Poisson's ratio and transverse speed of sound of crystals of three elements

The table below lists Poisson's ratio and transverse speed of sound for 7 crystals of three elements, calculated with MACE-MPA-0 in MACE. Unlike the other columns, the mean atomic mass was not calculated but derived from the formula.

```
crystal           Poisson's ratio  transverse speed of sound (km/s)  mean atomic mass (u)
Al2RhRu (P4/mmm)           0.2302                             4.116                  64.5
YSc3N (Pm-3m)              0.2576                             3.027                  47.6
ScNbO4 (P2_1/c)            0.2975                             4.315                  33.6
LaNi4Pd (Cmmm)             0.3007                             2.490                  80.0
Al8As7P (Cm)               0.3163                             3.227                  48.2
TaMoN2 (Pmm2)              0.3322                             3.617                  76.2
Al2PN (R-3m)               0.3609                             3.192                  24.7
```

The values of the Poisson's ratio and of the transverse speed of sound appear unrelated in this table. Among these crystals the transverse speed of sound is highest for ScNbO4 (4.315 km/s) and lowest for LaNi4Pd (2.490 km/s).